## Band gap and volume per atom for a set of crystals of space group Fd-3m

In this table, 7 crystals of space group Fd-3m appear with their band gap and volume per atom. None of the numbers were measured. All were calculated with PBE in SIESTA.

```
crystal   band gap (eV)  volume per atom (Å³)
Y2Ge2O7            2.63                 11.64
La2Pt2O7           0.80                 13.62
Pt3S4              0.00                 18.29
TiS2               0.00                 19.81
KOs2S6             0.00                 24.15
RbOs2S6            0.00                 24.52
CsOs2S6            0.00                 24.97
```

Across the table, a smaller band gap is mostly found in crystals whose volume per atom is larger. A single element is replaced by the next heavier one from the same group in this series, and the volume per atom grows each time: KOs2S6 24.15 Å³, RbOs2S6 24.52 Å³, CsOs2S6 24.97 Å³. At the top end of the volume per atom range stands CsOs2S6 with 24.97 Å³. The bottom end is Y2Ge2O7 with 11.64 Å³.